Given below are outward shift of the neighbours and defect formation energy of 10 point defects in crystals that contain tantalum, as calculated with r2SCAN using the unnamed code.

| crystal | crystal structure | defect | mean outward shift of neighbours (Å) | defect formation energy (eV) |
|---|---|---|---|---|
| TaRuSb | half-Heusler | Ru-on-Sb antisite, cell of 24 atoms | −0.06 | 4.10 |
| TaTeS | F-43m | S vacancy, cell of 23 atoms | −0.06 | 3.74 |
| HfTaNbC3 | I4mm | Ta-on-Hf antisite, cell of 30 atoms | −0.03 | 0.69 |
| TaSiAs | P4/nmm | Ta-on-As antisite, cell of 24 atoms | 0.00 | 3.20 |
| TaAlCu2 | P4/mmm | Al-on-Cu antisite, cell of 32 atoms | 0.02 | −0.02 |
| Ta3Ge | Pm-3n | Ge-on-Ta antisite, cell of 32 atoms | 0.04 | 0.98 |
| Ta3NbN4 | Cmm2 | Ta vacancy (site 1 of 2), cell of 31 atoms | 0.11 | 3.78 |
| Ta5NbN6 | Cm | Ta vacancy (site 3 of 4), cell of 23 atoms | 0.11 | 4.45 |
| Ba2TaBiO6 | R-3 | Bi-on-Ta antisite, cell of 40 atoms | 0.12 | 7.69 |
| Zr3Ta2C5 | R-3m | C vacancy (site 2 of 3), cell of 29 atoms | 0.12 | 0.85 |

No clear relation between the outward shift of the neighbours and the defect formation energy is seen in this table. The defect formation energy ranges from −0.02 eV for the Al-on-Cu antisite in TaAlCu2 to 7.69 eV for the Bi-on-Ta antisite in Ba2TaBiO6.

The defects are neutral. Their energies are for atoms exchanged with the pure elements.